Computed density and volume per atom across crystals that contain sulfur

For 9 crystals that contain sulfur, the density and volume per atom shown below come from calculations with PBEsol, run in VASP. The mean atomic mass is not a result of the calculations. It follows directly from the chemical formula.

```
crystal  structure  density (g/cm³)  mean atomic mass (u)  volume per atom (Å³)
BeS      rock salt             2.82                    21                  12.1
ZnS2          Pa-3             4.21                    43                  17.0
MgS           R-3m             2.66                    28                  17.6
MoS       wurtzite             5.95                    64                  17.9
PtSeS         P3m1             9.15                   102                  18.5
ZnS         P6_3mc             4.21                    49                  19.2
ZrS4            P1             3.10                    44                  23.6
PbS      NiAs type             7.65                   120                  26.0
PbS2          Pnnm             5.50                    90                  27.3
```

Looking at volume per atom alone, PbS2 leads with 27.3 Å³, and BeS trails with 12.1 Å³. As a rule, mean atomic mass and volume per atom rise together in this table. Not every pair fits. With a mean atomic mass of 64 u, MoS is ahead of ZrS4 at 44 u, but its volume per atom of 17.9 Å³ is smaller than the 23.6 Å³ of ZrS4.